## Computed maximum shift of a host atom and maximum gap near the Fermi level of point defects in crystals that contain germanium

For 7 point defects in crystals that contain germanium, the maximum shift of a host atom and maximum gap near the Fermi level given below were calculated with PBEsol using the unnamed plane-wave code.

| crystal | crystal structure | defect | max. shift of a host atom (Å) | max. gap near the Fermi level (eV) |
|---|---|---|---|---|
| ZrSi3Ge2N8 | Pm | N vacancy (site 7 of 8), cell of 41 atoms | 0.446 | 0.9 |
| Cd2SiGeO6 | R3 | Cd interstitial, cell of 41 atoms | 0.361 | 1.6 |
| Ge2SeS | – | Ge vacancy (next to 2 S and 1 Se), sheet, cell of 35 atoms | 0.298 | 1.0 |
| ScNbGe2O8 | I-4 | O vacancy (site 1 of 2), cell of 23 atoms | 0.289 | 1.5 |
| Ge5SnN8 | Pm | Ge vacancy (site 1 of 5), cell of 27 atoms | 0.243 | 0.7 |
| Si3Ge11 | Cm | Si interstitial, cell of 43 atoms | 0.234 | 0.3 |
| SiGe5N8 | Pm | N vacancy (site 7 of 8), cell of 27 atoms | 0.158 | 0.7 |

Among the crystals listed, the N vacancy in ZrSi3Ge2N8 has the largest maximum shift of a host atom, at 0.446 Å, and the N vacancy in SiGe5N8 the smallest maximum shift of a host atom, at 0.158 Å. In most pairs of crystals, the one whose maximum gap near the Fermi level is larger also has the larger maximum shift of a host atom. The O vacancy in ScNbGe2O8 has a larger maximum gap near the Fermi level than the N vacancy in ZrSi3Ge2N8 (1.5 eV against 0.9 eV), yet its maximum shift of a host atom is smaller, at 0.289 Å against 0.446 Å.